# Ionisation energy, band gap and electron affinity of films with (11-20) faces

The ionisation energy, band gap and electron affinity shown for the following 6 films with (11-20) faces were obtained by calculation, with PBEsol+D3 as the method and SIESTA 5.4.2 as the code. All geometries had been relaxed with PBE prior to the calculations reported here.

```
crystal	crystal structure	film	ionisation energy (eV)	band gap (eV)	electron affinity (eV)
InCuO2(11-20)	P6_3/mmc	6.7 Å	4.788	0.298	4.490
AlIn2As2P(11-20)	P3m1	4.2 Å	5.386	1.847	3.539
ZnCdO2(11-20)	R3m	5.1 Å	5.433	1.167	4.266
Cd3Hg2SeS4(11-20)	R3m	6.4 Å	5.593	1.511	4.081
MgCd4Se5(11-20)	R3m	4.4 Å	5.887	2.294	3.593
MgZn4SeS4(11-20)	R3m	5.9 Å	6.039	2.906	3.132
```

In most cases, a crystal whose ionisation energy is higher also has a larger band gap. The trend does not hold for ZnCdO2(11-20) and AlIn2As2P(11-20). Although ZnCdO2(11-20) has a higher ionisation energy (5.433 eV versus 5.386 eV), its band gap is smaller, at 1.167 eV compared with 1.847 eV. Taking only the 3 crystals that contain selenium, the ionisation energy averages 5.840 eV. The remaining crystals average 5.202 eV.